For 8 crystals with the wurtzite structure, Fermi velocities were calculated with PBE, using Elk 10.4.9. The results are tabulated below. These calculations start from structures relaxed with PBEsol. Atomic masses were taken from the formulas. They are not calculation output.

```
crystal  mean Fermi velocity (×10⁵ m/s)  mean atomic mass (u)
AuS                                4.71                   115
CuSe                               4.70                    71
PtSi                               9.35                   112
TaAs                               4.38                   128
TiS                                1.75                    40
CuO                                2.27                    40
GaSn                               8.89                    94
NiSe                               3.62                    69
```

Mean atomic mass and Fermi velocity tend to rise together: where mean atomic mass is higher, Fermi velocity is usually higher. TaAs and GaSn go against this tendency. TaAs has the higher mean atomic mass (128 u against 94 u), yet its Fermi velocity is lower: 4.38 ×10⁵ m/s against 8.89 ×10⁵ m/s. At the top of the Fermi velocity range is PtSi with 9.35 ×10⁵ m/s. At the bottom is TiS with 1.75 ×10⁵ m/s.